### Results for films that contain antimony: minimum direct gap, ionisation energy and mean nearest-neighbour distance

This table holds calculated minimum direct gap, ionisation energy and mean nearest-neighbour distance for 10 films that contain antimony. The calculations used PBE and were run in VASP.

```json
[
  {"crystal": "PbSb2O6(11-20)", "crystal structure": "P-31m", "film": "5.4 Å", "minimum direct gap (eV)": 2.60, "ionisation energy (eV)": 6.9, "mean nearest-neighbour distance (Å)": 1.990},
  {"crystal": "Al3Ga2Sb5(11-20)", "crystal structure": "R3m", "film": "4.4 Å", "minimum direct gap (eV)": 1.41, "ionisation energy (eV)": 5.0, "mean nearest-neighbour distance (Å)": 2.645},
  {"crystal": "AlGaIn2Sb4(010)", "crystal structure": "Cm", "film": "4.5 Å", "minimum direct gap (eV)": 1.34, "ionisation energy (eV)": 4.9, "mean nearest-neighbour distance (Å)": 2.702},
  {"crystal": "Al2GaSb3(11-20)", "crystal structure": "P3m1", "film": "8.8 Å", "minimum direct gap (eV)": 1.15, "ionisation energy (eV)": 4.8, "mean nearest-neighbour distance (Å)": 2.683},
  {"crystal": "AlSb(10-10)", "crystal structure": "wurtzite", "film": "15.2 Å", "minimum direct gap (eV)": 1.10, "ionisation energy (eV)": 4.8, "mean nearest-neighbour distance (Å)": 2.673},
  {"crystal": "KMgSb(100)", "crystal structure": "P4/nmm", "film": "14.5 Å", "minimum direct gap (eV)": 1.00, "ionisation energy (eV)": 3.6, "mean nearest-neighbour distance (Å)": 3.108},
  {"crystal": "Al2InSb3(010)", "crystal structure": "Imm2", "film": "20.2 Å", "minimum direct gap (eV)": 0.88, "ionisation energy (eV)": 4.7, "mean nearest-neighbour distance (Å)": 2.717},
  {"crystal": "GaSb(110)", "crystal structure": "–", "film": "11 Å, Sb at the surface", "minimum direct gap (eV)": 0.63, "ionisation energy (eV)": 4.5, "mean nearest-neighbour distance (Å)": 2.677},
  {"crystal": "BaCdSbF(100)", "crystal structure": "P4/nmm", "film": "7.0 Å", "minimum direct gap (eV)": 0.48, "ionisation energy (eV)": 3.2, "mean nearest-neighbour distance (Å)": 2.715},
  {"crystal": "Ga2SbAs(010)", "crystal structure": "Pmc2_1", "film": "7.3 Å", "minimum direct gap (eV)": 0.38, "ionisation energy (eV)": 4.5, "mean nearest-neighbour distance (Å)": 2.549}
]
```

Crystals with a larger minimum direct gap mostly have a higher ionisation energy as well. Against this trend, KMgSb(100) has an ionisation energy of 3.6 eV, which is lower than the 4.5 eV of GaSb(110), although its minimum direct gap of 1.00 eV is larger than the 0.63 eV of GaSb(110). At the top of the minimum direct gap range is PbSb2O6(11-20) with 2.60 eV, and at the bottom is Ga2SbAs(010) with 0.38 eV.